## Calculated transverse speed of sound, elastic constant C33 and maximum zone-centre phonon frequency without LO shift of crystals of space group P4/mmm

The table lists the transverse speed of sound, elastic constant C33 and maximum zone-centre phonon frequency without LO shift of 15 crystals of space group P4/mmm, calculated with SevenNet-0 in SevenNet 0.13.0.

```
crystal,transverse speed of sound (km/s),C33 (GPa),"max. phonon at Γ, no LO shift (cm⁻¹)"
BaNaNb2O6,3.94,322.9,638.61
BaSn2PbO6,3.16,259.1,674.46
ScZn2Ge,1.86,107.4,227.54
Al2CuIr,1.48,204.1,255.27
Ti2Ta2NbRu5,1.70,266.2,234.43
Co6NiPt,2.41,239.3,236.91
CaSnSO2,3.60,165.2,649.93
MnFe3Ni12,2.56,222.5,291.93
LaYAl2O6,4.29,328.7,784.39
BaHfSO2,3.20,228.8,371.04
LiAgO,2.46,294.8,531.75
Sr2ZrTaO6,3.35,309.0,643.95
LuScAl2O6,4.09,405.4,880.22
Ca2MgSbN,3.04,138.5,389.10
MnAl2Ir,2.62,236.4,306.88
```

Where the transverse speed of sound is higher, the maximum zone-centre phonon frequency without LO shift is mostly higher too. BaNaNb2O6 departs from this tendency: its transverse speed of sound is higher than that of BaSn2PbO6 (3.94 km/s against 3.16 km/s), yet its maximum zone-centre phonon frequency without LO shift is lower (638.61 cm⁻¹ against 674.46 cm⁻¹). A close match in transverse speed of sound (3.16 km/s for BaSn2PbO6, 3.20 km/s for BaHfSO2) comes with a clear difference in maximum zone-centre phonon frequency without LO shift (674.46 cm⁻¹ for BaSn2PbO6, 371.04 cm⁻¹ for BaHfSO2).